Calculated band gap and volume per atom of crystals that contain oxygen

The following table collects band gap and volume per atom for 6 crystals that contain oxygen. These are calculated values, obtained with PBE using VASP 6.6.1. Unlike the other columns, the mean atomic mass does not come from the calculations but from the formula of each crystal. With PBE, calculated band gaps tend to come out smaller than the measured values.

| crystal | mean atomic mass (u) | band gap (eV) | volume per atom (Å³) |
|---|---|---|---|
| IrO2 (Pa-3) | 74.7 | 0.0 | 9.99 |
| NbIr2MoO8 (Pm) | 58.4 | 0.0 | 11.41 |
| NaLiNbO2 (Cm) | 31.0 | 0.0 | 12.94 |
| Li2Pt4BiAsO8 (P4mm) | 75.4 | 0.5 | 13.20 |
| BaMgCd2O4 (P4/mmm) | 56.3 | 0.0 | 15.99 |
| KPbCO3F (P-6m2) | 46.5 | 3.2 | 17.42 |

There is a tendency in the table for the volume per atom to be larger where the band gap is larger. We should not read too much into this tendency. For Li2Pt4BiAsO8 the band gap is 0.5 eV and for BaMgCd2O4 it is 0.0 eV, so Li2Pt4BiAsO8 has the larger band gap. Its volume per atom, however, is smaller, at 13.20 Å³ against 15.99 Å³. Among the crystals in the table, KPbCO3F has the largest volume per atom (17.42 Å³), and IrO2 has the smallest volume per atom (9.99 Å³).